# Computed ionisation energy, electron affinity, band gap and mean nearest-neighbour distance for a set of single layers

Here we look at 12 single layers. Their ionisation energy, electron affinity, band gap and mean nearest-neighbour distance, as listed below, are results of calculations with RPBE+D3, performed in VASP 6.6.1.

\begin{tabular}{lrrrr}
\hline
crystal & ionisation energy (eV) & electron affinity (eV) & band gap (eV) & mean nearest-neighbour distance (Å) \\
\hline
LiBiCl4 & 7.504 & 4.513 & 2.991 & 2.705 \\
AgBiCl4 & 6.598 & 4.569 & 2.029 & 2.755 \\
Bi2Te3 & 5.350 & 4.301 & 1.050 & 3.122 \\
As2S3 & 5.522 & 4.511 & 1.011 & 2.316 \\
BiSbTeSe2 & 5.563 & 4.660 & 0.902 & 2.925 \\
BiSbTe3 & 5.090 & 4.285 & 0.805 & 3.079 \\
Bi2Sb2Te3Se3 & 5.257 & 4.512 & 0.745 & 2.925 \\
Bi2Sb2Te3S3 & 5.320 & 4.579 & 0.741 & 2.830 \\
Al2PCl & 6.010 & 5.287 & 0.723 & 2.263 \\
As2Se3 & 5.072 & 4.371 & 0.701 & 2.515 \\
Bi2Sb2Te3SeS2 & 5.273 & 4.574 & 0.699 & 2.841 \\
As2Te3 & 4.690 & 4.113 & 0.577 & 2.732 \\
\hline
\end{tabular}

For the crystals listed, mean nearest-neighbour distance and ionisation energy appear to be unrelated. The mean nearest-neighbour distance ranges from 2.263 Å for Al2PCl to 3.122 Å for Bi2Te3. The crystals LiBiCl4 and As2Te3 agree closely in mean nearest-neighbour distance (2.705 Å against 2.732 Å) but differ markedly in ionisation energy (7.504 eV against 4.690 eV).